### Values of bulk modulus and formation energy in crystals of the Cu3Au type

The table covers 6 crystals of the Cu3Au type. Their bulk modulus and formation energy were obtained from calculations with LDA in Quantum ESPRESSO.

\begin{tabular}{lrr}
\hline
crystal & bulk modulus (GPa) & formation energy (eV/atom) \\
\hline
NiMo3 & 279.0 & 0.09 \\
AgMo3 & 260.5 & 0.36 \\
ScPd3 & 189.1 & -0.90 \\
Mg3P & 55.8 & -0.17 \\
Mg3Sb & 47.4 & -0.20 \\
SrLa3 & 25.7 & 0.13 \\
\hline
\end{tabular}

In the table, ScPd3 has the lowest formation energy, -0.90 eV/atom, and AgMo3 the highest, 0.36 eV/atom. There is no clear relation between formation energy and bulk modulus in this table.